**Crystals of three elements: lattice thermal conductivity at 300 K, maximum zone-centre phonon frequency without LO shift, minimum optical phonon frequency and effective hole mass**

GPAW 26.7.0 calculations at the PBEsol level gave the lattice thermal conductivity at 300 K, maximum zone-centre phonon frequency without LO shift, minimum optical phonon frequency and effective hole mass of the 13 crystals of three elements listed here.

| crystal | lattice thermal conductivity at 300 K (W/(m K)) | max. phonon at Γ, no LO shift (cm⁻¹) | min. optical phonon at Γ (cm⁻¹) | hole mass (mₑ) |
|---|---|---|---|---|
| Si2N2O (Cmc2_1) | 73.5 | 1053 | 180.44 | 2.476 |
| CsMgF3 (cubic perovskite) | 3.6 | 309 | 150.29 | 1.247 |
| TiSi2C3 (P3m1) | 118.8 | 816 | 128.41 | 0.759 |
| LiIrS2 (P-3m1) | 14.8 | 354 | 174.22 | 0.743 |
| Sr2PCl (R-3m) | 2.1 | 244 | 94.01 | 0.706 |
| NaInSe2 (R-3m) | 1.9 | 201 | 94.20 | 0.575 |
| Al3AsP2 (I-4m2) | 42.0 | 437 | 101.47 | 0.304 |
| Be4Te3Se (P-4m2) | 45.2 | 557 | 75.78 | 0.297 |
| NaLi2As (Heusler) | 4.6 | 333 | 152.95 | 0.269 |
| Al3As2P (P3m1) | 47.4 | 426 | 65.12 | 0.267 |
| Al3InAs4 (P-43m) | 24.2 | 361 | 65.90 | 0.209 |
| Al2InAs3 (I-4m2) | 18.4 | 368 | 61.32 | 0.160 |
| BaLiAs (P-6m2) | 3.3 | 363 | 77.96 | 0.131 |

The highest lattice thermal conductivity at 300 K belongs to TiSi2C3, the lowest to NaInSe2. Where the maximum zone-centre phonon frequency without LO shift is higher, the lattice thermal conductivity at 300 K is mostly higher as well.

BaLiAs runs against this: its maximum zone-centre phonon frequency without LO shift is higher than that of LiIrS2 (363 cm⁻¹ against 354 cm⁻¹), but its lattice thermal conductivity at 300 K is lower (3.3 W/(m K) against 14.8 W/(m K)). The 3 crystals that contain lithium have a mean lattice thermal conductivity at 300 K of 7.6 W/(m K), the others one of 37.7 W/(m K).